### Calculated bulk modulus, longitudinal speed of sound and density for crystals of space group Fmm2

For 11 crystals of space group Fmm2, I give the bulk modulus, longitudinal speed of sound and density below. These are calculated values, obtained with MACE-MPA-0 as implemented in MACE.

| crystal | bulk modulus (GPa) | longitudinal speed of sound (km/s) | density (g/cm³) |
|---|---|---|---|
| Na4Mg2SeS3 | 28 | 4.8 | 2.0 |
| Ca2Ti2SO5 | 91 | 6.8 | 3.3 |
| Al8SbAs4PN2 | 91 | 6.0 | 3.7 |
| SiSnSe4 | 15 | 2.7 | 3.8 |
| V3MoSi2 | 189 | 6.9 | 6.3 |
| Ti2AlNiCu12 | 138 | 5.1 | 7.8 |
| Nb4CN3 | 360 | 8.3 | 8.0 |
| TaNb7N8 | 407 | 8.5 | 9.0 |
| Pd7RhMo | 180 | 4.9 | 11.4 |
| Fe3Ni4Ir2 | 211 | 5.3 | 11.9 |
| Ta3MoSi2 | 258 | 5.7 | 12.4 |

For density, the range runs from 2.0 g/cm³ for Na4Mg2SeS3 up to 12.4 g/cm³ for Ta3MoSi2. Where the bulk modulus is higher, the density is usually higher too. I note an exception in Ca2Ti2SO5 and SiSnSe4. The bulk modulus is 91 GPa for Ca2Ti2SO5 and 15 GPa for SiSnSe4, and the density is 3.3 g/cm³ and 3.8 g/cm³, so the density of Ca2Ti2SO5 is lower.